Calculations with r2SCAN in the unnamed plane-wave code give the volume per atom and net spin moment per atom of the 9 crystals that contain manganese listed here.

| crystal | volume per atom (Å³) | net moment per atom (μB) |
|---|---|---|
| MnO2 (P4_2nm) | 9.175 | 0.000 |
| MnFe2Pt5 (I4/mmm) | 14.583 | 1.579 |
| MnCuSb (I-4m2) | 18.756 | 0.000 |
| MnPbPF (P4/nmm) | 18.072 | 0.807 |
| Mn2PdIr (P4/mmm) | 14.484 | 0.000 |
| Mn2Ni3Pt3 (P4mm) | 13.216 | 1.344 |
| MnGaRu2 (Heusler) | 13.220 | 0.000 |
| MnFeNi3Pd3 (Pmmm) | 12.892 | 1.298 |
| SrMnOsO4 (I4mm) | 12.802 | 0.758 |

The largest volume per atom in the table belongs to MnCuSb (18.756 Å³), the smallest to MnO2 (9.175 Å³). The volume per atom does not follow the net spin moment per atom in any clear way for these crystals.